Here are 9 crystals that contain silicon. For each one the table gives the longitudinal speed of sound, Young's modulus and bulk modulus. These are calculated values, from PBEsol runs in the unnamed code.

```
crystal      structure  longitudinal speed of sound (km/s)  Young's modulus (GPa)  bulk modulus (GPa)
SiPb         NiAs type                                3.19                   50.5                  57
SrZrSi2           Amm2                                5.15                  104.3                  61
W2SiGe           P-6m2                                5.43                  297.7                 224
NiIrSi2         Pmc2_1                                5.61                  208.8                 204
ZrSi         NiAs type                                6.00                  124.9                 115
SiGe       zinc blende                                6.33                  138.8                  81
Si7Ge4C             Cm                                6.77                  141.1                  92
Si4Ge             C2/m                                7.50                  146.1                  89
Ti3Mo3Si4         Amm2                                7.51                  295.1                 198
```

The highest bulk modulus belongs to W2SiGe, with 224 GPa. The lowest bulk modulus belongs to SiPb, with 57 GPa. On the whole, a crystal with a higher Young's modulus also has a higher bulk modulus. This is a tendency, not a law. Si4Ge is an exception. Its Young's modulus is higher than that of ZrSi (146.1 GPa against 124.9 GPa). Yet its bulk modulus is lower: 89 GPa against 115 GPa.